## Work function and density of states near the Fermi level of films with (100) faces that contain nickel

For 7 films with (100) faces that contain nickel we computed the work function and density of states near the Fermi level with PBEsol in CP2K 2026.2, and the results are collected in the table. The crystal structures were relaxed beforehand with PBE, a different method from the one used for these values.

```
crystal         crystal structure    film  work function (eV)  DOS within 0.2 eV of the Fermi level (states/eV per atom)
BaNiS2(100)                P4/nmm   6.6 Å               4.008                                                       0.75
TiNiSi2(100)               Pmn2_1   5.7 Å               4.597                                                       0.75
Ni2SiGe(100)               Pmn2_1   5.1 Å               4.643                                                       0.49
CoNiSiGe(100)                P2_1   9.2 Å               4.800                                                       0.63
NiPdRuSi6(100)               I4mm   5.9 Å               4.854                                                       0.40
NiPtSi2(100)               Pmn2_1   7.0 Å               4.874                                                       0.44
TaNi3(100)                   Pmmn  10.6 Å               5.045                                                       0.60
```

A lower density of states near the Fermi level is usually found in the crystals with a larger work function, although not in every case. Compare TaNi3(100) with NiPdRuSi6(100). Although TaNi3(100) has a larger work function (5.045 eV versus 4.854 eV), its density of states near the Fermi level is higher (0.60 states/eV per atom versus 0.40 states/eV per atom). In the work function column the two ends are TaNi3(100) and BaNiS2(100): TaNi3(100) has the largest work function with 5.045 eV, and BaNiS2(100) the smallest work function with 4.008 eV.